### Table of band gap and surface energy for films with (110) faces that contain lead

Below are band gap and surface energy for 14 films with (110) faces that contain lead. All numbers come from PBEsol calculations run in VASP.

```
crystal         crystal structure    film  band gap (eV)  surface energy (J/m²)
SnPb(110)                    Pmma  11.8 Å           0.00                    0.1
PbCl2(110)               fluorite   4.9 Å           3.60                    0.1
PbSnS2(110)                P4/mmm   5.8 Å           1.31                    0.1
Pb4TeSe2S(110)               P4mm  12.3 Å           0.71                    0.2
Pb3TeSe2(110)                P2/m   7.6 Å           0.69                    0.4
Pb7Se2S5(110)                C2/m   8.2 Å           1.01                    0.4
PbS(110)                rock salt  14.6 Å           0.00                    0.5
YPbPS(110)                 P4/mmm  11.5 Å           0.00                    0.5
AgSnPb(110)                  Fmmm   9.9 Å           0.00                    0.6
Si5Pb(110)                   C2/m   3.9 Å           0.00                    0.8
CdPtPb(110)          half-Heusler   6.9 Å           0.00                    0.8
PbO2(110)                  rutile   3.5 Å           0.00                    1.0
Fe2RuPb(110)              Heusler   6.5 Å           0.00                    1.1
NbCoPb(110)          half-Heusler   4.2 Å           0.00                    1.8
```

Splitting the table, the 3 crystals that contain tin give a mean surface energy of 0.3 J/m², and the remaining ones 0.7 J/m². Sorting by surface energy puts the crystals roughly, but not strictly, in order of falling band gap. Compare Pb3TeSe2(110) with SnPb(110). The surface energy of Pb3TeSe2(110) is 0.4 J/m², that of SnPb(110) 0.1 J/m², and yet the band gap of Pb3TeSe2(110) (0.69 eV) is larger than that of SnPb(110) (0.00 eV).